**Surface energy, mean nearest-neighbour distance and minimum direct gap: calculated values for films with (11-20) faces that contain carbon**

The table lists the surface energy, mean nearest-neighbour distance and minimum direct gap of 11 films with (11-20) faces that contain carbon, calculated with r2SCAN in VASP.

```
crystal           crystal structure   film  surface energy (J/m²)  mean nearest-neighbour distance (Å)  minimum direct gap (eV)
LiBC(11-20)                P6_3/mmc  8.2 Å                    2.9                                 1.74                    1.534
HfSiC2(11-20)                   R3m  6.6 Å                    1.7                                 1.91                    1.111
ZrSiC2(11-20)                   R3m  6.6 Å                    1.4                                 1.92                    1.088
Si2GeSnC2(11-20)               P3m1  3.5 Å                    0.9                                 1.93                    1.153
Si3C(11-20)                    P3m1  8.4 Å                    0.7                                 1.98                    0.601
K2PtC2(11-20)                 P-3m1  5.1 Å                    0.3                                 2.01                    1.100
SiGe2C(11-20)                  P3m1  7.1 Å                    0.8                                 2.05                    0.690
Ge5C(11-20)                    P3m1  3.8 Å                    0.6                                 2.15                    0.850
Ge3Sn2C(11-20)                 P3m1  3.9 Å                    0.6                                 2.23                    0.718
GePb2C(11-20)                   R3m  4.0 Å                    0.5                                 2.34                    0.642
Ba2Li2CS(11-20)               P-6m2  8.3 Å                    0.5                                 2.40                    0.294
```

There is a general tendency for the surface energy to be lower where the mean nearest-neighbour distance is larger. The tendency does not hold for Ge3Sn2C(11-20) and K2PtC2(11-20). The mean nearest-neighbour distance of Ge3Sn2C(11-20), 2.23 Å, is larger than that of K2PtC2(11-20), 2.01 Å, but its surface energy, 0.6 J/m², is higher than the 0.3 J/m² of K2PtC2(11-20).